## Crystals that contain indium: Poisson's ratio and minimum optical phonon frequency

Calculations with PET-MAD-S 1.6 in UPET gave the Poisson's ratio and minimum optical phonon frequency listed here. The table holds 7 crystals that contain indium.

| crystal | structure | Poisson's ratio | min. optical phonon at Γ (cm⁻¹) |
|---|---|---|---|
| LiY2Zn8In | Pmmm | 0.28 | 36.80 |
| GaIn4As3P2 | Imm2 | 0.29 | 47.73 |
| In4SbAs2P | P3m1 | 0.30 | 35.05 |
| GaInO3 | P6_3/mmc | 0.31 | 88.34 |
| Al3In3PN5 | P3m1 | 0.32 | 46.34 |
| AlInS3 | P6_3/mmc | 0.33 | -70.54 |
| InCuAg2 | Pmm2 | 0.36 | 63.75 |

InCuAg2 has the highest Poisson's ratio, at 0.36. LiY2Zn8In has the lowest, at 0.28. There is no clear link between Poisson's ratio and minimum optical phonon frequency in these data. Look for negative values in the phonon table. Each one is an imaginary frequency. Where one appears, the structure is not stable in this form.